**Change in volume per atom and density of states near the Fermi level in point defects in crystals that contain palladium**

This table gives calculated change in volume per atom and density of states near the Fermi level of 9 point defects in crystals that contain palladium. The calculations were done with r2SCAN in GPAW 26.7.0.

```json
[
  {"crystal": "Ni2Pd4Ge3", "crystal structure": "Amm2", "defect": "25% Li", "change in volume (%)": -2.78, "DOS within 0.4 eV of the Fermi level (states/eV per atom)": 0.231},
  {"crystal": "BaPd2As2", "crystal structure": "P4/mmm", "defect": "25% K", "change in volume (%)": -1.26, "DOS within 0.4 eV of the Fermi level (states/eV per atom)": 0.540},
  {"crystal": "Lu2InPd2", "crystal structure": "P4/mbm", "defect": "25% Cu", "change in volume (%)": -1.23, "DOS within 0.4 eV of the Fermi level (states/eV per atom)": 0.551},
  {"crystal": "PdPt3Si2Ge2", "crystal structure": "Pm", "defect": "25% Ga", "change in volume (%)": -0.60, "DOS within 0.4 eV of the Fermi level (states/eV per atom)": 0.229},
  {"crystal": "LiPd2Ge", "crystal structure": "Heusler", "defect": "25% Al", "change in volume (%)": -0.45, "DOS within 0.4 eV of the Fermi level (states/eV per atom)": 0.427},
  {"crystal": "CdPd5Se", "crystal structure": "P4/mmm", "defect": "20% Pt", "change in volume (%)": 0.20, "DOS within 0.4 eV of the Fermi level (states/eV per atom)": 0.337},
  {"crystal": "Pd2SiGe", "crystal structure": "Pmn2_1", "defect": "25% In", "change in volume (%)": 2.23, "DOS within 0.4 eV of the Fermi level (states/eV per atom)": 0.253},
  {"crystal": "Pd2Pt2GeSn", "crystal structure": "Pmmm", "defect": "25% In", "change in volume (%)": 2.99, "DOS within 0.4 eV of the Fermi level (states/eV per atom)": 0.366},
  {"crystal": "TiPdPt2Si4", "crystal structure": "Pm", "defect": "25% Sb", "change in volume (%)": 9.51, "DOS within 0.4 eV of the Fermi level (states/eV per atom)": 0.525}
]
```

The highest density of states near the Fermi level belongs to Lu2InPd2 with 25% Cu with 0.551 states/eV per atom, the lowest density of states near the Fermi level to PdPt3Si2Ge2 with 25% Ga with 0.229 states/eV per atom. Knowing the density of states near the Fermi level of a crystal in this table says little about its change in volume per atom. The mean density of states near the Fermi level is 0.301 states/eV per atom among the 5 crystals that contain germanium and 0.488 states/eV per atom among the others.